Here we look at 10 crystals that contain silicon. The table shows their band gaps. We calculated these values with LDA (VWN), using FLEUR MaX-R8.1. The crystal structures were relaxed before these calculations. This was done with another method, r2SCAN+D3(BJ). The mean atomic mass was not computed by the program. It is simply worked out from the formula.

```
crystal  structure  mean atomic mass (u)  band gap (eV)
SiO2     CdI2 type                 20.03          6.340
SiSe2         Ibam                 62.01          1.555
GeSiC2       P-6m2                 31.18          1.506
SiS2      P4_2/nmc                 30.74          1.390
SiS2     CdI2 type                 30.74          1.226
SiTeS         Ima2                 62.58          0.909
SiSeS         P2/m                 46.37          0.443
SiSe2    CdI2 type                 62.01          0.318
ZnSiN2       P-6m2                 30.37          0.000
SiSnN2       P-6m2                 43.70          0.000
```

Here one element moves down its group: SiO2 6.340 eV, SiS2 (CdI2 type) 1.226 eV, SiSe2 (CdI2 type) 0.318 eV. The band gap becomes smaller with every step. The mean atomic mass does not rise or fall in any clear way with the band gap. For these crystals, the two seem unrelated.